Using MACE with MACE-MPA-0, we calculated the distance to the site's neighbours and change in volume per atom of 13 point defects in crystals that contain oxygen. Here are the numbers.

```
crystal    crystal structure                                            defect  mean distance to neighbours (Å)  change in volume (%)
SiSn3O8                  R-3                        Bi-doped, cell of 24 atoms                           2.3111                   3.7
ScTaPb2O6               Amm2                        In-doped, cell of 40 atoms                           2.2823                  −0.1
Li2PNO6                  R32                                            25% Pt                           2.2621                   3.4
Ba2YCu3O8             P4/mmm                                           6.25% S                           2.1800                   4.3
BaZrO3              P6_3/mmc                         N-doped, cell of 30 atoms                           2.1590                  −0.4
LiNbO2                  Cmcm  6.25% N, −1% biaxial strain in the (11-20) plane                           2.1127                   0.2
SrCuO2                P4/mmm                                            25% Sb                           2.0761                   5.6
SiGeO4                I4_1md                        Sn-doped, cell of 36 atoms                           2.0122                   2.7
ScInCu2O4              P-3m1                                            25% Mg                           1.9792                   1.1
Ga2O3                   R-3c                                          12.5% Ge                           1.9725                   1.1
SiO2                  P3_221                                          16.7% Ga                           1.8329                   5.1
TaVO5                 P4/nmm                        Ti-doped, cell of 28 atoms                           1.8219                   0.7
MgZnO2                  P3m1                        Al-doped, cell of 36 atoms                           1.8124                  −0.4
```

We see no clear link between the distance to the site's neighbours and the change in volume per atom for these crystals. On average, the change in volume per atom is 3.8 % for the 3 crystals that contain silicon and 1.6 % for all others. For SiO2 with 16.7% Ga the distance to the site's neighbours is 1.8329 Å and for Ti-doped TaVO5 it is 1.8219 Å, which is nearly the same. The changes in volume per atom differ clearly, though, at 5.1 % and 0.7 %.